## Calculated band gap, formation energy and mean nearest-neighbour distance of crystals of space group Pnma that contain antimony

This table collects calculated band gap, formation energy and mean nearest-neighbour distance for 6 crystals of space group Pnma that contain antimony, obtained with PBE as implemented in VASP. No calculation is needed for the mean atomic mass, which is determined by the formula.

```
crystal   band gap (eV)  formation energy (eV/atom)  mean atomic mass (u)  mean nearest-neighbour distance (Å)
CdSbS2Cl          1.631                      −0.583                  66.7                                2.577
NaSbO3            1.263                      −1.555                  38.5                                2.071
HgSbS2Cl          0.999                      −0.340                  84.4                                2.548
CuSbS2            0.777                      −0.249                  62.4                                2.353
Ba2Sb             0.000                      −0.808                 132.1                                3.551
TlSbS3            0.000                      −0.125                  84.5                                2.628
```

In general, a larger band gap goes with a lower mean atomic mass in this table, though not in every case. For CdSbS2Cl and NaSbO3, the tendency is reversed. Although CdSbS2Cl has the larger band gap (1.631 eV against 1.263 eV), its mean atomic mass of 66.7 u is higher than that of NaSbO3, 38.5 u.